Computed band gap, density and mean nearest-neighbour distance across crystals that contain hafnium

We report the band gap, density and mean nearest-neighbour distance of 7 crystals that contain hafnium, calculated at the PW91 level with SIESTA. With PW91, calculated band gaps tend to come out smaller than measured values.

```
crystal    structure  band gap (eV)  density (g/cm³)  mean nearest-neighbour distance (Å)
HfGeO4         P-6m2          4.237            3.350                               1.8065
ZrHfO4          Pmmn          4.119            8.098                               2.0788
KScHfSnO6         Pm          2.367            5.588                               2.0858
HfSnO4        P2_1/c          1.979            7.749                               2.0981
Ba2HfTiO6       Amm2          2.791            6.981                               2.1421
Hf2TiC2N       P-3m1          0.000           10.564                               2.2508
HfTi3Si4      Pmn2_1          0.000            5.777                               2.5197
```

ZrHfO4 and HfSnO4 have nearly the same mean nearest-neighbour distance (2.0788 Å and 2.0981 Å) but clearly different band gaps (4.119 eV and 1.979 eV). Crystals with a larger mean nearest-neighbour distance tend to have a smaller band gap.

For Ba2HfTiO6 and KScHfSnO6 the pattern is reversed: Ba2HfTiO6 leads in mean nearest-neighbour distance (2.1421 Å against 2.0858 Å), yet its band gap is larger (2.791 eV against 2.367 eV). The 3 crystals that contain titanium have a mean band gap of 0.930 eV, compared with 3.175 eV for the rest.